The unnamed code was used with HSE06 to calculate volume per atom and density of states near the Fermi level. The calculations cover 10 crystals of space group Cmcm. The table below gives the results.

```
crystal  volume per atom (Å³)  DOS within 0.2 eV of the Fermi level (states/eV per atom)
ZrGe2                   18.06                                                      0.225
ZrSi2                   16.53                                                      0.196
TaSi2                   14.86                                                      0.319
NbSi2                   14.82                                                      0.307
TiSi2                   14.00                                                      0.193
V3Ru                    12.94                                                      0.345
VSi2                    12.80                                                      0.290
NbV2C                   11.65                                                      0.281
TiB                     10.44                                                      0.345
VB                       8.80                                                      0.213
```

The series VSi2 0.290 states/eV per atom, NbSi2 0.307 states/eV per atom, TaSi2 0.319 states/eV per atom replaces one element by the next one down its group. Each step raises the density of states near the Fermi level. Knowing the density of states near the Fermi level of a crystal in this table says little about its volume per atom.